Table of calculated density of states near the Fermi level and defect formation energy: hydrogen interstitials

The table reports density of states near the Fermi level and defect formation energy for 10 hydrogen interstitials. These values were not measured but calculated, with PBEsol in VASP.

```
crystal   crystal structure                                                                      defect  DOS within 0.4 eV of the Fermi level (states/eV per atom)  defect formation energy (eV)
NbB2                 P6/mmm                                            H interstitial, cell of 25 atoms                                                        0.3                         2.093
AlAg                   P3m1                                            H interstitial, cell of 33 atoms                                                        0.3                         0.614
TaCr2              P6_3/mmc                                            H interstitial, cell of 37 atoms                                                        1.0                         0.080
WMo                    Cmme                                            H interstitial, cell of 37 atoms                                                        0.5                         0.482
Ti5Ir6Mo                 Pm                                            H interstitial, cell of 25 atoms                                                        0.7                        −0.144
Os                      hcp  H interstitial, +1.5% biaxial strain in the (0001) plane, cell of 37 atoms                                                        0.6                         0.557
CoNiSi4              P4/mmm                                            H interstitial, cell of 25 atoms                                                        0.2                         0.926
ZrTa2C3               P-3m1                                            H interstitial, cell of 37 atoms                                                        0.3                         0.873
Hf                      hcp                                            H interstitial, cell of 37 atoms                                                        0.9                        −0.462
ZnAgPt2                Pmmm     H interstitial, +1% biaxial strain in the (100) plane, cell of 33 atoms                                                        0.3                        −0.141
```

In most cases, the defect formation energy is lower where the density of states near the Fermi level is higher. The tendency does not hold for the H interstitial in Os and the H interstitial in ZnAgPt2. With a density of states near the Fermi level of 0.6 states/eV per atom, the H interstitial in Os exceeds the H interstitial in ZnAgPt2 (0.3 states/eV per atom), but its defect formation energy, 0.557 eV, is higher than that of the H interstitial in ZnAgPt2, −0.141 eV. The energies reported are those of neutral defects, for which atoms are exchanged with the pure elements.